**Crystals with the rutile structure: minimum direct gap, volume per atom and lattice parameter c**

We ran r2SCAN calculations in VASP for 9 crystals with the rutile structure. The table shows the resulting minimum direct gap, volume per atom and lattice parameter c.

```
crystal	minimum direct gap (eV)	volume per atom (Å³)	c (Å)
CdH2	2.266	11.66	3.124
CdF2	3.518	15.41	3.533
CaF2	7.549	15.94	3.573
CdCl2	3.132	25.47	3.938
Rb2O	0.615	30.34	4.401
SnBr2	2.054	36.56	4.414
PbCl2	3.590	33.59	4.429
PbBr2	3.125	38.60	4.574
CaI2	3.817	42.95	4.667
```

Across the table, the volume per atom ranges from 11.66 Å³ for CdH2 to 42.95 Å³ for CaI2. A larger lattice parameter c tends to go with a larger volume per atom. PbCl2 and SnBr2 break the trend. With 4.429 Å, the lattice parameter c of PbCl2 is larger than the 4.414 Å of SnBr2. The volume per atom of PbCl2 is smaller, though: 33.59 Å³ against 36.56 Å³. Crystals that contain cadmium (3 of them) average 17.51 Å³ in volume per atom, the rest 33.00 Å³.